**Calculated distance to the site's neighbours, change in volume per atom and maximum gap near the Fermi level of point defects in crystals that contain silicon**

Here we collect 15 point defects in crystals that contain silicon together with their distance to the site's neighbours, change in volume per atom and maximum gap near the Fermi level. Every value was calculated with PBE, using the unnamed plane-wave code.

| crystal | crystal structure | defect | mean distance to neighbours (Å) | change in volume (%) | max. gap near the Fermi level (eV) |
|---|---|---|---|---|---|
| SiGeO4 | P2_1/c | 25% Sb | 2.03 | 8.739 | 1.242 |
| MgZnSiGeO6 | R3 | Sb-doped, cell of 40 atoms | 2.30 | 6.237 | 2.113 |
| Ge2SiN4 | Pm | 25% Sb | 2.08 | 4.652 | 1.482 |
| SiO2 | P1 | As-doped, cell of 24 atoms | 2.31 | 2.317 | 2.452 |
| Si3SnO8 | Immm | 8.33% Ga | 1.98 | 1.982 | 3.159 |
| HfSi2N4 | Cc | 12.5% O | 1.75 | 1.099 | 1.408 |
| SiGe3O8 | P2/m | Al-doped, cell of 48 atoms | 1.91 | 0.940 | 1.896 |
| SiGe | P-6m2 | Al-doped, cell of 36 atoms | 2.46 | 0.600 | 0.306 |
| ZnHgSiS4 | I-4 | Ge-doped, cell of 56 atoms | 2.25 | 0.372 | 1.661 |
| Si3Ge | P3m1 | 5.56% As | 2.45 | -0.020 | 0.330 |
| Cs3La3Si2I4 | Cc | Ca-doped, cell of 24 atoms | 3.03 | -0.145 | 0.566 |
| Si7Ge | Pm | P-doped, cell of 32 atoms | 2.37 | -0.350 | 0.377 |
| Zn2Cd2SiGeS8 | C2/m | Al-doped, cell of 56 atoms | 2.46 | -0.369 | 0.260 |
| SiC | P3m1 | 20% P | 1.85 | -1.398 | 1.098 |
| RuSi | P2_13 | 12.5% Fe | 2.66 | -1.948 | 0.213 |

- As a rule of thumb, a larger change in volume per atom goes with a larger maximum gap near the Fermi level in this table, with some exceptions.
- SiGeO4 with 25% Sb and Si3SnO8 with 8.33% Ga go against the tendency. Although the change in volume per atom of SiGeO4 with 25% Sb is larger (8.739 % versus 1.982 %), its maximum gap near the Fermi level is smaller than that of Si3SnO8 with 8.33% Ga (1.242 eV versus 3.159 eV).
- Averaged over the 5 crystals that contain oxygen, the change in volume per atom is 4.043 %, compared with 0.249 % for the remaining crystals.
- Of all the crystals in the table, SiGeO4 with 25% Sb has the largest change in volume per atom, 8.739 %, and RuSi with 12.5% Fe the smallest, -1.948 %.